Calculations with PBE in VASP gave the density, volume per atom and formation energy of the 6 crystals of four elements listed here. The mean atomic mass was not a result of the calculations. It followed directly from the formula.

```
crystal             density (g/cm³)  volume per atom (Å³)  formation energy (eV/atom)  mean atomic mass (u)
Si4GeSnP8 (Pm)                  2.9                  22.4                       0.087                  39.4
NaCu4S2O2 (P3m1)                4.8                  14.5                      -0.391                  41.5
MgZn2Cd3S6 (P3m1)               4.0                  23.5                      -0.797                  57.1
BaGaSnH (P3m1)                  5.5                  24.6                      -0.517                  81.7
Al2GaInSb4 (Pm)                 4.8                  31.6                      -0.134                  90.7
Cs2AuBiI6 (P4/mmm)              5.1                  46.4                      -0.877                 143.3
```

The calculated volume per atom was largest for Cs2AuBiI6 (46.4 Å³) and smallest for NaCu4S2O2 (14.5 Å³). A higher mean atomic mass generally went together with a larger volume per atom. One exception was NaCu4S2O2: its mean atomic mass was higher than that of Si4GeSnP8 (41.5 u against 39.4 u), yet its volume per atom was smaller (14.5 Å³ against 22.4 Å³). The calculations used PBE, which usually gives slightly larger volumes than measured and hence slightly lower densities.